**Calculated ionisation energy, minimum direct gap and electron affinity for films with (100) faces**

The table lists ionisation energy, minimum direct gap and electron affinity for 6 films with (100) faces, calculated with PBE in VASP.

| crystal | crystal structure | film | ionisation energy (eV) | minimum direct gap (eV) | electron affinity (eV) |
|---|---|---|---|---|---|
| ZnSO4(100) | I-4 | 5.0 Å | 8.209 | 4.302 | 3.970 |
| Ta2O5(100) | Cmmm | 9.7 Å | 6.118 | 2.339 | 3.875 |
| LiP5(100) | Pna2_1 | 15.7 Å | 4.549 | 0.860 | 3.785 |
| Si2GeC(100) | Pmn2_1 | 8.6 Å | 4.740 | 0.766 | 4.351 |
| Si2C(100) | Imm2 | 9.7 Å | 5.356 | 0.756 | 4.830 |
| Al2GaAs2P(100) | I-4m2 | 6.0 Å | 5.280 | 0.663 | 4.969 |

As the minimum direct gap rises, the electron affinity mostly falls. ZnSO4(100) is an exception: its minimum direct gap is larger than that of LiP5(100) (4.302 eV against 0.860 eV), yet its electron affinity is larger (3.970 eV against 3.785 eV). Al2GaAs2P(100) has the largest electron affinity (4.969 eV), LiP5(100) the smallest electron affinity (3.785 eV).